**Results for films that contain oxygen: mean nearest-neighbour distance and surface energy**

For this sheet I ran MACE-MPA-0+D3(BJ) calculations in MACE on 19 films that contain oxygen. The table gives the resulting mean nearest-neighbour distance and surface energy.

| crystal | crystal structure | film | mean nearest-neighbour distance (Å) | surface energy (J/m²) |
|---|---|---|---|---|
| MgBeO2(11-20) | P3m1 | 4.5 Å | 1.6666 | 1.18 |
| SiGeN2O(010) | Cc | 8.4 Å | 1.6856 | 1.92 |
| SnSiO4(110) | C222_1 | 10.2 Å | 1.7019 | 0.53 |
| TiGe2O6(001) | C2 | 5.8 Å | 1.7385 | 1.49 |
| NbVO5(010) | Cm | 7.4 Å | 1.7596 | 0.62 |
| TiO2(100) | Pbcn | 9.0 Å | 1.8429 | 1.48 |
| TiVO4(010) | Pmn2_1 | 11.1 Å | 1.8489 | 0.91 |
| ZrTiO4(100) | Pmn2_1 | 3.9 Å | 1.8564 | 0.55 |
| LiTaO3(010) | Cmcm | 15.1 Å | 1.9007 | 2.86 |
| Mg2Ge3O8(100) | C2/m | 9.7 Å | 1.9070 | 1.22 |
| MgZn3O4(010) | Amm2 | 11.9 Å | 1.9334 | 2.61 |
| GaInO3(10-10) | P6_3/mmc | 5.8 Å | 1.9746 | 1.01 |
| HfSnO4(010) | Cmmm | 13.6 Å | 2.0313 | 1.34 |
| Sr2ZrTiO6(100) | I4/m | 11.4 Å | 2.0635 | 1.26 |
| HfO2(100) | P4_2/nmc | 8.9 Å | 2.0693 | 1.79 |
| LaAgO2(11-20) | P6_3/mmc | 7.7 Å | 2.1190 | 0.95 |
| In2O3(010) | Pbcn | 8.4 Å | 2.1241 | 1.60 |
| BaZrO3(100) | I4/mcm | 9.0 Å | 2.1758 | 1.38 |
| NaLuO2(001) | I4_1/amd | 10.1 Å | 2.2066 | 1.26 |

Among these crystals, the mean nearest-neighbour distance of NaLuO2(001) is largest, at 2.2066 Å, while that of MgBeO2(11-20) is smallest, at 1.6666 Å. Knowing the surface energy of a crystal in this table tells me little about its mean nearest-neighbour distance.